We calculated the Fermi velocity and density of states near the Fermi level of 9 crystals of two elements with LDA, using Quantum ESPRESSO. The table shows the results. The crystal structures had been relaxed with PBE before these calculations.

```
crystal   structure  mean Fermi velocity (×10⁵ m/s)  DOS within 0.2 eV of the Fermi level (states/eV per atom)
MnAu2        I4/mmm                             7.4                                                        0.3
ZnAl3    Cu3Au type                            14.4                                                        0.4
TiCd         P4/nmm                             3.6                                                        0.6
TaMo           Cmmm                             6.6                                                        0.7
Co2Pd        I4/mmm                             3.6                                                        0.9
Co2Cu        I4/mmm                             3.3                                                        1.0
FeCo2     CdI2 type                             2.9                                                        1.1
RhIr         P4/mmm                             5.9                                                        1.2
FeCo           R-3m                             2.8                                                        1.2
```

For the 4 crystals that contain cobalt, the mean density of states near the Fermi level comes to 1.1 states/eV per atom. The remaining crystals have a mean of 0.6 states/eV per atom. Crystals with a higher Fermi velocity mostly have a lower density of states near the Fermi level. The tendency does not hold for RhIr and Co2Cu. Although the Fermi velocity of RhIr is higher (5.9 ×10⁵ m/s against 3.3 ×10⁵ m/s), its density of states near the Fermi level is higher (1.2 states/eV per atom against 1.0 states/eV per atom).